**Band gap and electron affinity calculated for films that contain oxygen**

The table summarizes the band gap and electron affinity computed for 12 films that contain oxygen, using the PBEsol method as implemented in GPAW. The crystal structures were not relaxed in these calculations but taken from a prior relaxation with HSE06.

| crystal | crystal structure | film | band gap (eV) | electron affinity (eV) |
|---|---|---|---|---|
| NbAlO4(010) | P2_12_12 | 9.9 Å | 2.2 | 4.383 |
| ScVO4(101) | I4_1/a | 13.2 Å | 2.6 | 4.001 |
| GaHO2(010) | Pnma | 7.4 Å | 2.6 | 4.070 |
| TiO2(101) | I4_1/amd | 7.0 Å | 2.7 | 4.923 |
| ZrGe2O6(10-10) | P-31m | 12.7 Å | 2.8 | 4.367 |
| TeO2(100) | P4_12_12 | 12.1 Å | 2.9 | 2.444 |
| Li2O(311) | antifluorite | 9.7 Å | 2.9 | 1.270 |
| TaGaO4(010) | P2/c | 16.7 Å | 3.1 | 4.448 |
| HfGeO4(101) | I4_1/a | 13.2 Å | 3.4 | 2.805 |
| HfO2(110) | P2_1/c | 10.8 Å | 3.9 | 2.143 |
| YTaO4(110) | C2/c | 4.7 Å | 4.4 | 2.052 |
| BeO(101) | P4_2/mnm | 4.6 Å | 5.8 | 1.127 |

The largest band gap is found for BeO(101) (5.8 eV), the smallest for NbAlO4(010) (2.2 eV). Crystals with a larger band gap tend to show a smaller electron affinity.

An exception is provided by TaGaO4(010) and ScVO4(101): TaGaO4(010) has the larger band gap (3.1 eV against 2.6 eV), yet its electron affinity is larger (4.448 eV against 4.001 eV). A similar exception is presented by HfGeO4(101) and Li2O(311). For HfGeO4(101), a larger band gap was calculated (3.4 eV, compared with 2.9 eV for Li2O(311)), but the electron affinity obtained for HfGeO4(101) (2.805 eV) is larger than that of Li2O(311), which amounts to 1.270 eV.